The gap between filled and empty levels and maximum atomic spin moment of carbon-doped crystals

This table holds calculated gap between filled and empty levels and maximum atomic spin moment for 12 carbon-doped crystals. The method was PBE, run in GPAW 26.7.0. The crystal structures were relaxed beforehand with PBEsol.

| crystal | crystal structure | defect | gap between filled and empty levels (eV) | max. spin moment of an atom (μB) |
|---|---|---|---|---|
| Si3N4 | P6_3/m | C-doped, cell of 42 atoms | 0.87 | 0.23 |
| Si3Ge3N8 | R3 | C-doped, cell of 28 atoms | 0.85 | 0.22 |
| Ge3Sn3N8 | R3 | C-doped, cell of 28 atoms | 0.64 | 0.24 |
| Ge2SiN4 | Pm | C-doped, cell of 28 atoms | 0.62 | 0.24 |
| BN | – | C-doped, sheet, cell of 32 atoms | 0.61 | 0.18 |
| Si2GeN4 | P2_1/m | C-doped, cell of 28 atoms | 0.46 | 0.23 |
| MgSiN2 | Pna2_1 | C-doped, cell of 32 atoms | 0.44 | 0.19 |
| Li4NF | I4_1/a | C-doped, cell of 48 atoms | 0.32 | 0.20 |
| TaNO | P2_1/c | C-doped, cell of 24 atoms | 0.00 | 0.14 |
| GaAlN2 | P3m1 | C-doped, cell of 36 atoms | 0.00 | 0.15 |
| Al3Ga3P2N4 | Cm | C-doped, cell of 36 atoms | 0.00 | 0.13 |
| Ge2SnN4 | Imma | C-doped, cell of 28 atoms | 0.00 | 0.16 |

The maximum atomic spin moment tends to follow the gap between filled and empty levels. It is mostly larger where the gap between filled and empty levels is larger. Check C-doped Si3N4 and C-doped Ge3Sn3N8 for yourself. C-doped Si3N4 has the larger gap between filled and empty levels (0.87 eV, against 0.64 eV for C-doped Ge3Sn3N8), yet its maximum atomic spin moment (0.23 μB) is smaller than that of C-doped Ge3Sn3N8 (0.24 μB). Split the table in two. The 5 crystals that contain silicon average 0.22 μB in maximum atomic spin moment. The others average 0.17 μB. C-doped Ge2SiN4 and C-doped BN have nearly the same gap between filled and empty levels, 0.62 eV and 0.61 eV. Their maximum atomic spin moment differs clearly, 0.24 μB against 0.18 μB.